### Point defects in crystals that contain vanadium: computed density of states near the Fermi level, distance to the site's neighbours and change in volume per atom

This memo covers 9 point defects in crystals that contain vanadium. For each one the table gives density of states near the Fermi level, distance to the site's neighbours and change in volume per atom, as calculated with LDA in CP2K.

| crystal | crystal structure | defect | DOS within 0.4 eV of the Fermi level (states/eV per atom) | mean distance to neighbours (Å) | change in volume (%) |
|---|---|---|---|---|---|
| VSiC2 | P3m1 | 25% Bi | 0.274 | 2.42 | 13.15 |
| VMoS4 | P-6m2 | 25% As | 0.428 | 2.62 | 2.67 |
| VB2 | P6/mmm | Mo-doped, cell of 24 atoms | 0.378 | 2.30 | 1.79 |
| TiVSi4 | P2_1/m | 12.5% Zn | 0.350 | 2.68 | 0.46 |
| V2SiC | R-3m | 14.3% N | 0.865 | 1.96 | -0.01 |
| VSn2 | Fddd | 12.5% Sb | 0.643 | 3.21 | -0.11 |
| Zr2V3Fe | R-3m | 12.5% Sc | 1.001 | 2.97 | -0.27 |
| VInP2I2 | P-6m2 | Se-doped, cell of 24 atoms | 0.523 | 2.66 | -0.73 |
| VInC2 | P3m1 | 25% N | 0.506 | 1.86 | -1.75 |

In most cases a higher density of states near the Fermi level goes along with a smaller change in volume per atom. V2SiC with 14.3% N and VInC2 with 25% N are a case where it does not hold. V2SiC with 14.3% N has 0.865 states/eV per atom for density of states near the Fermi level and VInC2 with 25% N has 0.506 states/eV per atom, yet the change in volume per atom of V2SiC with 14.3% N is larger, at -0.01 % against -1.75 %.

The 3 crystals that contain silicon have a mean change in volume per atom of 4.53 %, against 0.27 % for the rest. Of all the crystals listed, VSiC2 with 25% Bi has the largest change in volume per atom (13.15 %) and VInC2 with 25% N the smallest (-1.75 %).